Calculated volume per atom and minimum direct gap of crystals that contain antimony

For 16 crystals that contain antimony, the volume per atom and minimum direct gap were calculated with PBE using the unnamed code, and the results are collected below. The mean atomic mass is not a calculated result. It follows directly from the formula.

| crystal | structure | mean atomic mass (u) | volume per atom (Å³) | minimum direct gap (eV) |
|---|---|---|---|---|
| Li7SbO6 | R3 | 19 | 9.52 | 3.661 |
| LiNbSbHO6 | R3 | 32 | 9.88 | 2.934 |
| NaLiNbSbO6 | R3 | 34 | 11.49 | 2.936 |
| CaSb2O6 | P-31m | 42 | 13.91 | 3.034 |
| SrSb2O6 | P-31m | 47 | 15.06 | 3.112 |
| K2TaSbO6 | P4/mmm | 48 | 13.00 | 1.122 |
| Ca2TaSbO6 | I4/m | 48 | 13.97 | 1.722 |
| Ta2NbSbO10 | Amm2 | 53 | 17.51 | 2.864 |
| AlIn2SbN4 | I-4 | 54 | 15.26 | 0.352 |
| Al3SbAs2 | I-4m2 | 59 | 25.60 | 1.091 |
| ScPb2SbO6 | Fm-3m | 68 | 13.71 | 2.680 |
| VPb2SbO6 | Amm2 | 68 | 19.40 | 1.611 |
| Ba2BiSbO6 | R-3 | 70 | 16.17 | 2.602 |
| GaAlSb2 | P-4m2 | 85 | 30.07 | 0.357 |
| Sb2As2Te3S3 | C2/m | 87 | 28.64 | 0.582 |
| La2BeSb2Se | P-6m2 | 102 | 36.46 | 0.661 |

Start with the extremes. Li7SbO6 has the largest minimum direct gap in the table, at 3.661 eV. AlIn2SbN4 has the smallest, at 0.352 eV. A rough rule holds in this set. A higher mean atomic mass tends to come with a smaller minimum direct gap. Treat it as a tendency only. Here is a case that breaks the rule. ScPb2SbO6 has a mean atomic mass of 68 u, K2TaSbO6 one of 48 u. So the mean atomic mass is higher for ScPb2SbO6. Its minimum direct gap is 2.680 eV, though, and that is larger than 1.122 eV for K2TaSbO6. A further case is Ba2BiSbO6 versus AlIn2SbN4. Ba2BiSbO6 has the higher mean atomic mass, 70 u compared with 54 u. Even so, its minimum direct gap is larger. It comes to 2.602 eV, while AlIn2SbN4 has 0.352 eV. The mean minimum direct gap is 2.571 eV for the 11 crystals that contain oxygen. It is 0.609 eV for the others in the table.

Not all of these crystals may be possible to make. Calculations of this kind do not show it, and some exist only on paper.